# Transverse speed of sound, linear thermal expansion coefficient at 300 K, elastic constant C33 and elastic constant C11 for crystals of three elements

Below you will find 11 crystals of three elements. Their transverse speed of sound, linear thermal expansion coefficient at 300 K, elastic constant C33 and elastic constant C11 were computed with PBEsol in VASP.

| crystal | structure | transverse speed of sound (km/s) | linear thermal expansion at 300 K (×10⁻⁶/K) | C33 (GPa) | C11 (GPa) |
|---|---|---|---|---|---|
| ZrTaN2 | P-3m1 | 4.23 | 6.4 | 659 | 517.40 |
| ZrTi2C3 | I4/mmm | 5.58 | 5.9 | 528 | 476.93 |
| InAlN2 | R-3m | 4.46 | 9.3 | 469 | 410.84 |
| Zr2CO | R-3m | 4.16 | 6.9 | 329 | 390.42 |
| HfBeSi | P6_3/mmc | 3.82 | 6.9 | 253 | 325.46 |
| ZrTi3H8 | I4/mmm | 2.42 | 5.6 | 165 | 180.38 |
| GaAl3As4 | P-4m2 | 3.14 | 4.5 | 108 | 133.33 |
| MgPbSe2 | R-3m | 2.15 | 17.3 | 97 | 93.65 |
| NaCaP | P-62m | 3.77 | 18.9 | 100 | 85.25 |
| KLiS | P4/nmm | 3.05 | 26.8 | 46 | 61.95 |
| K2PtCl4 | P4/mmm | 1.55 | 45.0 | 24 | 30.61 |

ZrTaN2 comes out on top in elastic constant C11, at 517.40 GPa, while K2PtCl4 sits at the bottom with 30.61 GPa. If you compare pairs of crystals, the one with the higher elastic constant C33 mostly also has the higher elastic constant C11. An example that breaks the pattern: NaCaP (elastic constant C33 100 GPa, elastic constant C11 85.25 GPa) and MgPbSe2 (elastic constant C33 97 GPa, elastic constant C11 93.65 GPa). Although the elastic constant C33 of NaCaP is higher, its elastic constant C11 is lower. The mean elastic constant C11 is 391.28 GPa for the 4 crystals that contain zirconium and 163.01 GPa for all others.